## Crystals of three elements: elastic constant C33 and elastic constant C13

In the table below, 9 crystals of three elements are listed together with their elastic constant C33 and elastic constant C13, which were calculated with PET-OMat-S using UPET 0.3.1.

| crystal | C33 (GPa) | C13 (GPa) |
|---|---|---|
| Cr2TeSe (P-3m1) | 84.6 | 40.14 |
| Pd3PtSi4 (P4mm) | 307.6 | 117.97 |
| InAlN2 (P4/mmm) | 292.8 | 135.87 |
| TaNbCo6 (P4/mmm) | 307.5 | 165.02 |
| BaAg2Se2 (I4/mmm) | 77.0 | 33.79 |
| MgHgTe2 (I-42d) | 45.9 | 29.96 |
| MgMnAs2 (R3m) | 44.3 | 28.71 |
| TaNb2B2 (P4/mbm) | 434.5 | 148.58 |
| MnFe2Co7 (P3m1) | 175.7 | -8.66 |

TaNbCo6 is found to have the highest elastic constant C13 in the table (165.02 GPa), while MnFe2Co7 has the lowest (-8.66 GPa). As a rule, the crystals with the higher elastic constant C13 are also those with the higher elastic constant C33. An exception is found in BaAg2Se2 and MnFe2Co7: BaAg2Se2 has the higher elastic constant C13 of the two (33.79 GPa against -8.66 GPa), yet its elastic constant C33 is lower than that of MnFe2Co7 (77.0 GPa against 175.7 GPa).